The table below lists the outward shift of the neighbours and density of states near the Fermi level of 16 point defects in crystals that contain selenium, all calculated with r2SCAN+rVV10 in VASP.

| crystal | crystal structure | defect | mean outward shift of neighbours (Å) | DOS within 0.4 eV of the Fermi level (states/eV per atom) |
|---|---|---|---|---|
| NbWMo2Se8 | P-6m2 | W-on-Se antisite (site 4 of 4), cell of 36 atoms | -0.21 | 0.4 |
| TaWSe4 | P-6m2 | W-on-Se antisite (next to 3 W), cell of 24 atoms | -0.20 | 0.5 |
| NbMoTe2Se2 | P-6m2 | Mo-on-Te antisite, cell of 24 atoms | -0.19 | 0.5 |
| TaW2MoSe8 | Pmm2 | Se vacancy (site 3 of 4), cell of 23 atoms | -0.13 | 0.2 |
| NbW2MoSe8 | Pmm2 | Se vacancy (next to 1 Mo and 2 W), cell of 23 atoms | -0.04 | 0.3 |
| PtTeSe | P3m1 | Pt-on-Se antisite, cell of 27 atoms | -0.04 | 0.3 |
| ZrTiSe2S2 | P-3m1 | Zr vacancy, cell of 23 atoms | -0.02 | 0.4 |
| TaMoTe2Se2 | P3m1 | Se vacancy (next to 3 Mo), cell of 23 atoms | -0.02 | 0.5 |
| ZrMoTe2Se2 | Pm | Se-on-Te antisite (3-fold site), cell of 24 atoms | -0.01 | 0.5 |
| TaWSe2S2 | P3m1 | Ta vacancy, cell of 23 atoms | 0.04 | 0.2 |
| NbW3Se8 | Pmm2 | W vacancy (site 3 of 3), cell of 23 atoms | 0.05 | 0.2 |
| PtSnSe4 | P2/m | Pt vacancy, cell of 23 atoms | 0.06 | 0.2 |
| TiMo3Se4S4 | Pmm2 | Mo vacancy (site 1 of 3), cell of 23 atoms | 0.10 | 0.1 |
| HfMoTeSe3 | P3m1 | Se-on-Hf antisite, cell of 24 atoms | 0.12 | 0.2 |
| PtSeS | P3m1 | Se-on-Pt antisite (next to 6 S), cell of 36 atoms | 0.14 | 0.1 |
| TiMo3Te6Se2 | P3m1 | Se vacancy (next to 3 Ti), cell of 35 atoms | 0.85 | 0.2 |

Of all crystals in the table, the Se vacancy in TiMo3Te6Se2 has the largest outward shift of the neighbours (0.85 Å) and the W-on-Se antisite in NbWMo2Se8 the smallest outward shift of the neighbours (-0.21 Å). On the whole, the outward shift of the neighbours and the density of states near the Fermi level move in opposite directions: a larger outward shift of the neighbours tends to come with a lower density of states near the Fermi level. The Se-on-Te antisite in ZrMoTe2Se2 and the Se vacancy in TaW2MoSe8 do not follow this. The outward shift of the neighbours of the Se-on-Te antisite in ZrMoTe2Se2 is larger (-0.01 Å versus -0.13 Å), but its density of states near the Fermi level of 0.5 states/eV per atom is higher than the 0.2 states/eV per atom of the Se vacancy in TaW2MoSe8. Averaged over the 3 crystals that contain titanium, the outward shift of the neighbours is 0.31 Å. For the rest it is -0.03 Å.